This table gives calculated transverse speed of sound, Poisson's ratio, bulk modulus and mean nearest-neighbour distance for 13 crystals of space group Cm. All values come from PET-OMat-S+D3(BJ) calculations that we run in UPET.

<table>
<tr><th>crystal</th><th>transverse speed of sound (km/s)</th><th>Poisson's ratio</th><th>bulk modulus (GPa)</th><th>mean nearest-neighbour distance (Å)</th></tr>
<tr><td>MnHgTe2</td><td>1.28</td><td>0.3782</td><td>40.18</td><td>2.72</td></tr>
<tr><td>MnCdTe2</td><td>1.35</td><td>0.3906</td><td>41.96</td><td>2.73</td></tr>
<tr><td>CsKSe3</td><td>1.36</td><td>0.2908</td><td>15.27</td><td>2.83</td></tr>
<tr><td>MnZnTe2</td><td>1.50</td><td>0.3738</td><td>43.54</td><td>2.66</td></tr>
<tr><td>Mg5PbTe2Se4</td><td>1.54</td><td>0.3687</td><td>34.97</td><td>2.62</td></tr>
<tr><td>ZnCd5SeS5</td><td>1.90</td><td>0.3642</td><td>58.70</td><td>2.48</td></tr>
<tr><td>Y2VInO7</td><td>2.47</td><td>0.3750</td><td>98.69</td><td>1.93</td></tr>
<tr><td>AlGa3InAsP4</td><td>3.18</td><td>0.2644</td><td>76.42</td><td>2.38</td></tr>
<tr><td>Y2VAlO7</td><td>3.19</td><td>0.3476</td><td>117.48</td><td>1.84</td></tr>
<tr><td>AlGa2AsP2</td><td>3.38</td><td>0.2562</td><td>78.29</td><td>2.37</td></tr>
<tr><td>ScAl2Ga2InN6</td><td>4.03</td><td>0.2898</td><td>164.80</td><td>1.94</td></tr>
<tr><td>Sc2AlIn2N5</td><td>4.39</td><td>0.2485</td><td>196.47</td><td>2.17</td></tr>
<tr><td>YSc3InN5</td><td>4.67</td><td>0.2293</td><td>183.71</td><td>2.23</td></tr>
</table>

The Poisson's ratio ranges from 0.2293 for YSc3InN5 up to 0.3906 for MnCdTe2. The transverse speed of sound and the Poisson's ratio mostly move in opposite directions: a higher transverse speed of sound usually comes with a lower Poisson's ratio.

Compared with CsKSe3, Y2VInO7 goes against the trend. It has a higher transverse speed of sound, 2.47 km/s instead of 1.36 km/s, and still its Poisson's ratio of 0.3750 is higher than the 0.2908 of CsKSe3. For the Poisson's ratio, we find a mean of 0.2559 among the 3 crystals that contain nitrogen and a mean of 0.3410 among the others. With a transverse speed of sound of 3.18 km/s for AlGa3InAsP4 and 3.19 km/s for Y2VAlO7, the two crystals are almost equal in this respect, yet the Poisson's ratio is 0.2644 for AlGa3InAsP4 and 0.3476 for Y2VAlO7. Along MnZnTe2 0.3738, MnCdTe2 0.3906, MnHgTe2 0.3782, where each step swaps one element for the next member of its group, the Poisson's ratio shows no consistent trend.